# Table of mean nearest-neighbour distance and formation energy: crystals that contain carbon

The table lists mean nearest-neighbour distance and formation energy for 9 crystals that contain carbon, calculated with RPBE in the unnamed code.

```
crystal,mean nearest-neighbour distance (Å),formation energy (eV/atom)
VBC2 (P6_3mc),1.75,0.3567
NbBC2 (P6_3mc),1.78,0.4838
TaBC2 (P6_3mc),1.79,0.4603
Li2Co3Ni3C2 (P-4m2),2.03,-0.0218
Mg2Co3Ni3C2 (P-4m2),2.07,-0.1051
NbV2BC2 (P3m1),2.14,-0.4629
NbV2B2C (P-3m1),2.17,-0.4621
TiWBC (R3m),2.20,-0.4587
TiWPC (R3m),2.24,-0.5097
```

The formation energy is mostly lower where the mean nearest-neighbour distance is larger. TiWBC and NbV2BC2 break the pattern. The mean nearest-neighbour distance of TiWBC is larger (2.20 Å against 2.14 Å), but its formation energy is higher (-0.4587 eV/atom against -0.4629 eV/atom). Formation energy ranges from -0.5097 eV/atom for TiWPC to 0.4838 eV/atom for NbBC2.